Elastic constant C44 and Young's modulus of crystals of space group P4/mmm that contain oxygen

The table lists elastic constant C44 and Young's modulus for 11 crystals of space group P4/mmm that contain oxygen, all calculated with SevenNet-l3i5 in SevenNet 0.13.0.

\begin{tabular}{lrr}
\hline
crystal & C44 (GPa) & Young's modulus (GPa) \\
\hline
Ca2TaAlO6 & 79.8 & 245.9 \\
La2ScAlO6 & 94.6 & 242.8 \\
TaAlPb2O6 & 96.2 & 240.7 \\
Ba2ZrTiO6 & 90.9 & 231.3 \\
BaSrNb2O6 & 53.1 & 190.5 \\
KLaTa2O6 & 41.3 & 178.3 \\
Mg2ZrHfO6 & 40.2 & 173.6 \\
BaCaFe2O6 & 57.1 & 144.5 \\
ZrSn2PbO6 & 38.8 & 137.2 \\
BaRu2SnO6 & 52.7 & 131.6 \\
SnPbSeO2 & 17.4 & 101.9 \\
\hline
\end{tabular}

In crystals whose elastic constant C44 is higher, the Young's modulus is mostly higher. Against the trend, TaAlPb2O6 has a Young's modulus of 240.7 GPa, lower than the 245.9 GPa of Ca2TaAlO6, even though its elastic constant C44 of 96.2 GPa is higher than the 79.8 GPa of Ca2TaAlO6. BaCaFe2O6 and KLaTa2O6 likewise break the pattern. Although the elastic constant C44 of BaCaFe2O6 is higher (57.1 GPa against 41.3 GPa), its Young's modulus is lower (144.5 GPa against 178.3 GPa). Although BaSrNb2O6 and BaRu2SnO6 are close in elastic constant C44, at 53.1 GPa and 52.7 GPa, their Young's moduli of 190.5 GPa and 131.6 GPa are well apart. Taking only the 3 crystals that contain tin gives a mean Young's modulus of 123.6 GPa. All other entries give 205.9 GPa. Ca2TaAlO6 has the highest Young's modulus, at 245.9 GPa. SnPbSeO2 has the lowest, at 101.9 GPa.